## Crystals that contain cobalt compared by degrees of spin polarisation near the Fermi level

For 10 crystals that contain cobalt we have calculated the degrees of spin polarisation near the Fermi level with LDA, using VASP 6.6.1, and the results are collected in the following table. The mean atomic mass in the table is not a result of the calculations but follows directly from the formula.

```
crystal,mean atomic mass (u),degree of spin polarisation (%)
CoRh (Pmmn),80.9,8
TiFeCoRe (P4mm),87.2,27
Co3Pd3Sb2 (P4mm),92.4,34
Co2Mo (cubic Laves),71.3,8
VAlFeCo (F-43m),48.2,46
Co2SiO4 (I-42m),30.0,100
Co3Pd (Pmm2),70.8,61
Co5NiPd2 (P3m1),70.8,51
CoCuRhIr (P3m1),104.4,16
CoRh (Cmmm),80.9,46
```

On the whole, crystals with a higher degree of spin polarisation near the Fermi level tend to have a lower mean atomic mass, although the trend is not without exceptions. Looking closely, Co3Pd3Sb2 and Co2Mo do not fit the pattern. The degree of spin polarisation near the Fermi level is 34 % for Co3Pd3Sb2 and 8 % for Co2Mo, while the mean atomic mass is 92.4 u for Co3Pd3Sb2 and 71.3 u for Co2Mo, so the mean atomic mass of Co3Pd3Sb2 is higher.